# Crystals that contain platinum with their calculated mean nearest-neighbour distance and formation energy

The mean nearest-neighbour distance and formation energy of 11 crystals that contain platinum are collected here. Each value is the result of a calculation with r2SCAN+SOC in the unnamed code.

```json
[
  {"crystal": "Ag3Pt", "structure": "Cu3Au type", "mean nearest-neighbour distance (Å)": 2.86, "formation energy (eV/atom)": 0.00},
  {"crystal": "AgPt5", "structure": "P4/mmm", "mean nearest-neighbour distance (Å)": 2.78, "formation energy (eV/atom)": 0.01},
  {"crystal": "Pd3Pt", "structure": "I4/mmm", "mean nearest-neighbour distance (Å)": 2.77, "formation energy (eV/atom)": -0.03},
  {"crystal": "BaGa3Pt", "structure": "I4mm", "mean nearest-neighbour distance (Å)": 2.73, "formation energy (eV/atom)": -0.70},
  {"crystal": "LiPt8", "structure": "I4/mmm", "mean nearest-neighbour distance (Å)": 2.70, "formation energy (eV/atom)": -0.18},
  {"crystal": "AlPt3", "structure": "I4/mcm", "mean nearest-neighbour distance (Å)": 2.61, "formation energy (eV/atom)": -0.70},
  {"crystal": "Cu3Pt", "structure": "Cu3Au type", "mean nearest-neighbour distance (Å)": 2.60, "formation energy (eV/atom)": -0.15},
  {"crystal": "Al5Pt", "structure": "I4/mcm", "mean nearest-neighbour distance (Å)": 2.60, "formation energy (eV/atom)": -0.45},
  {"crystal": "V7Pt", "structure": "Im-3m", "mean nearest-neighbour distance (Å)": 2.59, "formation energy (eV/atom)": -0.25},
  {"crystal": "PdPtSi2", "structure": "Pmc2_1", "mean nearest-neighbour distance (Å)": 2.42, "formation energy (eV/atom)": -0.59},
  {"crystal": "Cs2PtF6", "structure": "Fm-3m", "mean nearest-neighbour distance (Å)": 2.23, "formation energy (eV/atom)": -2.42}
]
```

There is a broad trend in the table. A higher formation energy tends to go with a larger mean nearest-neighbour distance, though not in every case. Cu3Pt and BaGa3Pt go against this. Although Cu3Pt has the higher formation energy of the two (−0.15 eV/atom and −0.70 eV/atom), its mean nearest-neighbour distance of 2.60 Å is smaller than the 2.73 Å of BaGa3Pt. At one end of the mean nearest-neighbour distance column stands Ag3Pt with 2.86 Å. At the other end stands Cs2PtF6 with 2.23 Å.